In this exercise we work with 13 crystals of two elements, whose volume per atom and shear modulus were computed at the PET-OMat-S level in UPET 0.3.1.

| crystal | structure | volume per atom (Å³) | shear modulus (GPa) |
|---|---|---|---|
| FeSe | rock salt | 17.295 | 9 |
| Li2Pb | cubic Laves | 21.309 | 9 |
| ErSc | WC type | 27.724 | 27 |
| Cu3Bi | Pmmn | 16.358 | 29 |
| Al2Ru | antifluorite | 16.782 | 35 |
| Pd3Pt | Cu3Au type | 15.325 | 45 |
| ScAs | rock salt | 20.697 | 50 |
| Ta3Se4 | C2/m | 19.992 | 52 |
| BeSe | wurtzite | 17.390 | 55 |
| MnFe2 | Cmmm | 11.226 | 77 |
| Ni7Pd | C2/m | 11.404 | 85 |
| Mn5Si2 | R-3m | 11.000 | 106 |
| NbN | WC type | 11.109 | 210 |

The volume per atom ranges from 11.000 Å³ for Mn5Si2 up to 27.724 Å³ for ErSc. As a rule, though not without exceptions, a larger volume per atom goes with a lower shear modulus in this table. Compare Ta3Se4 with Cu3Bi. With 19.992 Å³ against 16.358 Å³, Ta3Se4 has the larger volume per atom, and still its shear modulus is higher: 52 GPa against 29 GPa. For MnFe2 the volume per atom is 11.226 Å³, for NbN it is 11.109 Å³, nearly equal. Their shear modulus, however, is 77 GPa and 210 GPa respectively.